Table 1 gives calculated values of mean nearest-neighbour distance and surface energy for 7 films with (0001) faces that contain aluminium. The calculations used EAM and were run in LAMMPS 22 Jul 2025.

```
crystal,crystal structure,film,mean nearest-neighbour distance (Å),surface energy (J/m²)
Al3Ni2(0001),P-3m1,9.8 Å,2.43,1.364
Al3Cu2(0001),P-3m1,20.0 Å,2.44,0.987
AlCu4(0001),R-3m,10.4 Å,2.54,1.141
Al3Pt2(0001),P-3m1,15.7 Å,2.57,0.858
Al(0001),P6_3/mmc,16.2 Å,2.85,0.851
AlAg(0001),R-3m,9.0 Å,2.85,0.815
MgAl2(0001),CdI2 type,7.2 Å,2.92,0.621
```

Crystals with a higher surface energy tend to have a smaller mean nearest-neighbour distance. AlCu4(0001) runs against this tendency when compared with Al3Cu2(0001). Its surface energy is higher, with 1.141 J/m² as opposed to 0.987 J/m². Its mean nearest-neighbour distance, however, is larger, with 2.54 Å as opposed to 2.44 Å. At 2.92 Å, the mean nearest-neighbour distance of MgAl2(0001) is the largest in the set. At 2.43 Å, that of Al3Ni2(0001) is the smallest.